### Sheets that contain selenium, effective hole mass, minimum direct gap and effective electron mass from calculation

The table lists the effective hole mass, minimum direct gap and effective electron mass of 7 sheets that contain selenium, calculated with LDA in GPAW. Geometries were taken from a preceding PBE+D3(BJ) relaxation.

```
crystal              form  hole mass (mₑ)  minimum direct gap (eV)  electron mass (mₑ)
GaIn5Te2Se4      2 layers             1.3                     0.77                0.14
Sn3Se5S          2 layers             0.4                     0.75                0.30
Ga3InSe4         2 layers             1.8                     1.17                0.14
Bi3SbTe3Se3      2 layers             0.3                     0.54                0.10
MoSe2            2 layers             1.3                     1.49                0.68
W2MoSe2S4    single layer             0.5                     1.76                0.49
Zr2Hf2Se3S5      2 layers             0.2                     0.42                0.34
```

The largest minimum direct gap is found for W2MoSe2S4, the smallest minimum direct gap for Zr2Hf2Se3S5. In most cases the minimum direct gap is larger where the effective hole mass is larger. For Ga3InSe4 and W2MoSe2S4 the trend does not hold: Ga3InSe4 has the larger effective hole mass (1.8 mₑ, 0.5 mₑ for W2MoSe2S4), and its minimum direct gap of 1.17 eV is smaller than the 1.76 eV of W2MoSe2S4.